**The volume per atom, formation energy and net spin moment per atom of crystals that contain gallium**

The table below lists the volume per atom, formation energy and net spin moment per atom of 7 crystals that contain gallium, as calculated with PBE in VASP. The mean atomic mass follows from the formula of each crystal and is not among the calculated results.

```
crystal       structure  volume per atom (Å³)  formation energy (eV/atom)  mean atomic mass (u)  net moment per atom (μB)
Lu4Ga6In6Fe       Im-3m                 20.95                       −0.33                109.59                       0.1
Nb3V2Ga4Sn2        Pmmn                 17.92                       −0.06                 81.54                       0.0
Mn3GaFe3Bi        P-6m2                 13.54                        0.20                 76.38                       1.5
MnGaNiSn          F-43m                 16.28                        0.15                 75.52                       1.0
SrGa9Co2         P6/mmm                 17.78                       −0.32                 69.42                       0.0
SrMn4Ga12         Im-3m                 23.43                        0.02                 67.30                       0.2
Y2Mn12GaGe11       P6mm                 14.57                       −0.30                 65.60                       0.9
```

On the whole, the net spin moment per atom is larger where the formation energy is higher, though the tendency is not without exceptions. The tendency has exceptions. One is Nb3V2Ga4Sn2, which has a higher formation energy than Lu4Ga6In6Fe (−0.06 eV/atom against −0.33 eV/atom) but a net spin moment per atom of 0.0 μB, smaller than the 0.1 μB of Lu4Ga6In6Fe.